## Volume per atom and formation energy of crystals of three elements

The table lists the volume per atom and formation energy of 9 crystals of three elements, calculated with SevenNet-0 in SevenNet 0.13.0.

```
crystal  structure  volume per atom (Å³)  formation energy (eV/atom)
Al2WMo3       P2/m                 15.76                       −0.08
MoSiN2    P6_3/mmc                  9.30                       −0.14
Zn2SeS        P3m1                 21.92                       −0.75
Na2SeO        P31m                 20.29                       −0.97
ZrHfSe4         Pc                 23.62                       −1.21
GeSnO4    P2_12_12                 10.93                       −1.61
AlGa3O6         Cm                 10.67                       −2.18
Ta2PdO6   P4_2/mnm                 12.39                       −2.24
LuInO3        Pnma                 13.02                       −2.58
```

At −0.08 eV/atom, the formation energy of Al2WMo3 is the highest in the table. At −2.58 eV/atom, that of LuInO3 is the lowest. Across these crystals, the volume per atom varies without a clear dependence on the formation energy.